## Table of band gaps for crystals that contain zinc

For 17 crystals that contain zinc the calculated band gaps are given below. The calculations used LDA and were run in CP2K 2026.2. These calculations start from structures relaxed earlier with PBEsol. The mean atomic masses were worked out from the formulas alone.

```
crystal     structure  mean atomic mass (u)  band gap (eV)
Zn3SnO4          P3m1                 47.36           0.00
ZnNiCu2        P4/mmm                 62.79           0.00
ZnF2           rutile                 34.46           3.26
Zn3Hg2SeS4        R3m                 80.45           0.19
ZnFe2Co4Si     P4/mmm                 55.11           0.00
MgZn3O4            Pm                 35.56           1.17
MgZnO2         P4/mmm                 30.42           1.46
Zn3CdAg3Sn       Pmm2                 93.86           0.00
Mg3Zn5O8           Cm                 32.99           1.39
MgZn4Hg3S8         Pm                 71.50           0.54
ZnGa4Ni          C2/m                 67.16           0.00
MgZn2S3          P3m1                 41.87           2.07
MgZnSiO4         Imma                 25.97           3.09
Zn3Pb2SeS4        R3m                 81.78           0.28
Zn2HgO3          R-3m                 63.22           0.34
Zn4SeS3            Cm                 54.58           1.63
Zn3AlAg3Sn         Pm                 83.18           0.00
```

There is a tendency for the mean atomic mass to go down as the band gap goes up, with some exceptions. Compare MgZn4Hg3S8 and Zn3SnO4: band gap 0.54 eV and 0.00 eV, mean atomic mass 71.50 u and 47.36 u. Here the crystal with the larger band gap has the higher mean atomic mass, against the trend. The 6 crystals that contain magnesium have a mean band gap of 1.62 eV, the others one of 0.52 eV.